Calculations with PBE in VASP 6.6.1 supply the electron affinity, minimum direct gap and ionisation energy of the 11 films with (11-20) faces shown below.

| crystal | crystal structure | film | electron affinity (eV) | minimum direct gap (eV) | ionisation energy (eV) |
|---|---|---|---|---|---|
| ZnCd2SeS2(11-20) | P3m1 | 8.3 Å | 4.23 | 1.651 | 5.880 |
| AlGaIn2P4(11-20) | P3m1 | 8.1 Å | 3.75 | 1.778 | 5.527 |
| MgSnAs2(11-20) | – | 9 Å, As at the surface | 4.52 | 0.558 | 5.080 |
| Al4SbAs3(11-20) | R3m | 10.4 Å | 4.45 | 0.927 | 5.025 |
| Al5B5As8P2(11-20) | – | 9 Å, P at the surface | 4.58 | 0.798 | 4.969 |
| NaBiSeS(11-20) | R3m | 8.3 Å | 3.12 | 1.903 | 4.873 |
| AlIn4Sb3As2(11-20) | R3m | 6.8 Å | 4.43 | 0.569 | 4.779 |
| Al2Ga2C3(11-20) | R-3m | 5.0 Å | 4.42 | 0.509 | 4.714 |
| Si4GeSn(11-20) | P3m1 | 8.1 Å, H-capped | 3.48 | 1.208 | 4.686 |
| YAl3N4(11-20) | P3m1 | 8.2 Å | 2.37 | 2.121 | 4.486 |
| Cs3HBr2(11-20) | P-6m2 | 4.9 Å | 1.19 | 2.684 | 3.875 |

Taken as a whole, the table shows a smaller electron affinity for crystals whose minimum direct gap is larger. An exception is found in Al5B5As8P2(11-20) and Al2Ga2C3(11-20). The minimum direct gap of Al5B5As8P2(11-20) is larger (0.798 eV against 0.509 eV), but its electron affinity, at 4.58 eV, is larger than that of Al2Ga2C3(11-20), at 4.42 eV. Of the crystals in the table, Cs3HBr2(11-20) has the largest minimum direct gap, at 2.684 eV, and Al2Ga2C3(11-20) the smallest, at 0.509 eV. Averaged over the 4 crystals that contain arsenic, the minimum direct gap amounts to 0.713 eV. For the others, the average is 1.693 eV.